**Crystals that contain cobalt, calculated minimum direct gaps**

Calculated minimum direct gaps of 8 crystals that contain cobalt (r2SCAN, VASP). The crystal structures had been relaxed with PBE before these calculations. Mean atomic masses follow from the formulas, not from the calculations.

```
crystal,structure,minimum direct gap (eV),mean atomic mass (u)
CoSb3,Im-3,0.4,106.05
TaMnAlCo,F-43m,0.5,80.45
La2AlCoO6,P4/mmm,0.8,45.97
Zr2Co2BiSb,R3m,1.1,105.18
Zr2Co2SbP,R3m,1.2,75.51
VCoSi,half-Heusler,1.4,45.99
LiCoO2,R-3m,1.9,24.47
LiCoO2,P6_3mc,1.9,24.47
```

Averaged over the 3 crystals that contain oxygen, the minimum direct gap is 1.5 eV. Over the others it is 0.9 eV. A larger minimum direct gap tends to go with a lower mean atomic mass, with some exceptions. The trend does not hold for Zr2Co2SbP and La2AlCoO6. Zr2Co2SbP has the larger minimum direct gap, 1.2 eV against 0.8 eV, but its mean atomic mass is higher, 75.51 u against 45.97 u.